## Computed Fermi velocity and density of states near the Fermi level: crystals of two elements

For this exercise we took 8 crystals of two elements and calculated their Fermi velocity and density of states near the Fermi level with optB86b-vdW, using VASP. The results are in the table. Before these calculations, the crystal structures had been relaxed with PBE. The column with the mean atomic mass was taken from the formulas, not from the calculations.

```
crystal  structure  mean Fermi velocity (×10⁵ m/s)  DOS within 0.2 eV of the Fermi level (states/eV per atom)  mean atomic mass (u)
GeSn          Fmmm                             9.0                                                        0.4                    96
TaAl       WC type                             5.7                                                        0.5                   104
ZrH       P4_2/mmc                             3.5                                                        0.6                    46
CdAs     NiAs type                             7.6                                                        0.6                    94
TiH       P4_2/mmc                             2.4                                                        0.6                    24
ZrAl       WC type                             3.5                                                        1.1                    59
TiPd          Pmma                             2.8                                                        1.2                    77
CsO2        I4/mmm                             0.8                                                        2.2                    55
```

When we sorted the crystals by Fermi velocity, the density of states near the Fermi level mostly went the other way: where the Fermi velocity was higher, the density of states near the Fermi level was usually lower. Not all crystals followed this. Compared with TiH, ZrAl had a higher Fermi velocity, 3.5 ×10⁵ m/s against 2.4 ×10⁵ m/s, and still a higher density of states near the Fermi level, 1.1 states/eV per atom against 0.6 states/eV per atom. The highest Fermi velocity in the table belonged to GeSn, with 9.0 ×10⁵ m/s, and the lowest to CsO2, with 0.8 ×10⁵ m/s.